For 18 crystals that contain phosphorus, the mean nearest-neighbour distance, formation energy and density were obtained from r2SCAN calculations carried out in VASP 6.6.1, and the results are compiled below.

\begin{tabular}{lrrr}
\hline
crystal & mean nearest-neighbour distance (Å) & formation energy (eV/atom) & density (g/cm³) \\
\hline
TaP (wurtzite) & 2.405 & -0.1467 & 9.00 \\
In6PN5 (Cm) & 2.197 & -0.0731 & 6.40 \\
In2AsP (Imma) & 2.755 & -0.1101 & 6.36 \\
In4BiSbP2 (Cm) & 2.643 & -0.1838 & 5.70 \\
TaPO5 (C2/c) & 1.641 & -2.8357 & 5.46 \\
In3P2N (Pm) & 2.328 & -0.1767 & 5.32 \\
Ga5As4P (Imm2) & 2.417 & -0.4666 & 5.08 \\
In7Sb2P5 (R3m) & 2.591 & -0.2800 & 5.04 \\
GaInBP3 (Imm2) & 2.243 & -0.1648 & 4.26 \\
Al5In2As6P (Cm) & 2.459 & -0.5625 & 4.19 \\
Y3ScP4 (Pm-3m) & 2.801 & -1.8051 & 4.11 \\
KCdP (P4/nmm) & 2.944 & -0.4701 & 3.91 \\
Al2GaIn2P5 (R3m) & 2.396 & -0.5189 & 3.76 \\
ScP (rock salt) & 2.662 & -1.6977 & 3.34 \\
Al3AsPN (Imm2) & 2.183 & -0.7251 & 3.26 \\
SiP12O20 (I23) & 1.551 & -1.3988 & 2.70 \\
B6P (R-3m) & 1.765 & -0.3292 & 2.61 \\
Li6PClO5 (F-43m) & 1.847 & -2.4182 & 2.27 \\
\hline
\end{tabular}

The highest formation energy is found for In6PN5 (-0.0731 eV/atom), the lowest for TaPO5 (-2.8357 eV/atom). Crystals with a higher density tend to show a higher formation energy as well. This tendency is not followed by TaPO5 and B6P. Although the density of TaPO5 is higher (5.46 g/cm³ against 2.61 g/cm³), its formation energy of -2.8357 eV/atom is lower than the -0.3292 eV/atom of B6P. The 3 crystals that contain oxygen show a mean formation energy of -2.2176 eV/atom, compared with -0.5140 eV/atom for the remaining ones. A close match in density between Al5In2As6P (4.19 g/cm³) and Y3ScP4 (4.11 g/cm³) is not reflected in the formation energy, which amounts to -0.5625 eV/atom and -1.8051 eV/atom, respectively.